This log entry collects the Poisson's ratio and lattice parameter a of 7 crystals of space group P2, calculated at the SevenNet-l3i5 level in SevenNet.

\begin{tabular}{lrr}
\hline
crystal & Poisson's ratio & a (Å) \\
\hline
CrCo2WO8 & 0.344 & 4.4551 \\
LuTa2AlO8 & 0.339 & 4.7671 \\
SiSnPb2O8 & 0.337 & 4.8014 \\
Sc2TaNbO8 & 0.332 & 4.8517 \\
LuTa2InO8 & 0.325 & 4.9584 \\
LaYTaNbO8 & 0.309 & 5.2461 \\
LaYTa2O8 & 0.296 & 5.2483 \\
\hline
\end{tabular}

Without a single exception, ranking by Poisson's ratio gives the opposite order to ranking by lattice parameter a. Looking down the Poisson's ratio column, the values run from 0.296 for LaYTa2O8 to 0.344 for CrCo2WO8.